Point defects in crystals that contain platinum, calculated density of states near the Fermi level and distance to the site's neighbours

For 11 point defects in crystals that contain platinum, density of states near the Fermi level and distance to the site's neighbours were calculated with PBEsol using CP2K and are tabulated below.

| crystal | crystal structure | defect | DOS within 0.4 eV of the Fermi level (states/eV per atom) | mean distance to neighbours (Å) |
|---|---|---|---|---|
| PtTe2 | CdI2 type | Sb-doped, cell of 27 atoms | 0.409 | 2.948 |
| PtSn4 | Ccce | 25% Pd | 0.391 | 2.836 |
| Pt | fcc | Lu-doped, cell of 36 atoms | 1.379 | 2.794 |
| PtSb2 | Pa-3 | Sn-doped, cell of 24 atoms | 0.247 | 2.758 |
| AlCuPt2 | P4/mmm | 25% Ag | 0.213 | 2.751 |
| PdPt3Si3Ge | Pm | 8.33% As, +1.5% biaxial strain in the (100) plane | 0.298 | 2.677 |
| Pt2SiGe | Pmn2_1 | 25% Ga | 0.235 | 2.676 |
| NiPt3Si4 | Pm | 25% As | 0.339 | 2.653 |
| Pt3IrSi4 | Pm | 25% Ga | 0.183 | 2.620 |
| Ga2Pt | I4/mmm | 25% Zn, −0.8% biaxial strain in the (001) plane | 0.359 | 2.583 |
| Co2NiPtSi4 | Pm | 25% Al | 0.432 | 2.492 |

- The largest distance to the site's neighbours belongs to Sb-doped PtTe2, at 2.948 Å. The smallest distance to the site's neighbours belongs to Co2NiPtSi4 with 25% Al, at 2.492 Å.
- These entries show no clear dependence of the density of states near the Fermi level on the distance to the site's neighbours.
- Averaged over the 5 crystals that contain silicon, the distance to the site's neighbours is 2.624 Å. Over the others it is 2.778 Å.